## Tungsten-doped crystals: maximum atomic spin moment, change in volume per atom, distance to the site's neighbours and density of states near the Fermi level

The table below gives the maximum atomic spin moment, change in volume per atom, distance to the site's neighbours and density of states near the Fermi level of 8 tungsten-doped crystals, which I calculated with PBEsol in VASP.

```
crystal     crystal structure                                                              defect  max. spin moment of an atom (μB)  change in volume (%)  mean distance to neighbours (Å)  DOS within 0.4 eV of the Fermi level (states/eV per atom)
Zr4Co7Si6               Im-3m                                           W-doped, cell of 34 atoms                               0.2                −1.355                            2.674                                                      0.565
Co3Mo                P6_3/mmc                                           W-doped, cell of 24 atoms                               0.3                 0.124                            2.518                                                      0.896
TiAl4Ag2Mo             P4/mmm                                           W-doped, cell of 32 atoms                               0.9                 0.214                            2.672                                                      0.653
Ti2MnCo               Heusler                                           W-doped, cell of 32 atoms                               0.3                 0.406                            2.527                                                      0.626
VCoSb            half-Heusler                                           W-doped, cell of 24 atoms                               1.4                 1.053                            2.425                                                      1.006
Ti3CrN4                 Pm-3m                                           W-doped, cell of 32 atoms                               2.2                 1.056                            2.143                                                      0.448
Ti2CrN3                 P-3m1                                           W-doped, cell of 24 atoms                               1.8                 1.628                            2.101                                                      0.483
VO2                  P4_2/mnm  W-doped, +1.6% biaxial strain in the (001) plane, cell of 24 atoms                               1.2                 1.936                            1.934                                                      0.498
```

The maximum atomic spin moment ranges from 0.2 μB for W-doped Zr4Co7Si6 to 2.2 μB for W-doped Ti3CrN4. I see a general tendency for change in volume per atom and maximum atomic spin moment to increase together. The tendency does not hold for W-doped VO2 and W-doped Ti3CrN4. Although W-doped VO2 has the larger change in volume per atom, 1.936 % compared with 1.056 %, its maximum atomic spin moment of 1.2 μB is smaller than the 2.2 μB of W-doped Ti3CrN4. With change in volume per atom values of 1.053 % and 1.056 %, W-doped VCoSb and W-doped Ti3CrN4 are almost equal in this respect, yet their maximum atomic spin moment differs clearly: 1.4 μB against 2.2 μB. Among the 4 entries that contain cobalt, the maximum atomic spin moment averages 0.5 μB. The remaining crystals average 1.5 μB.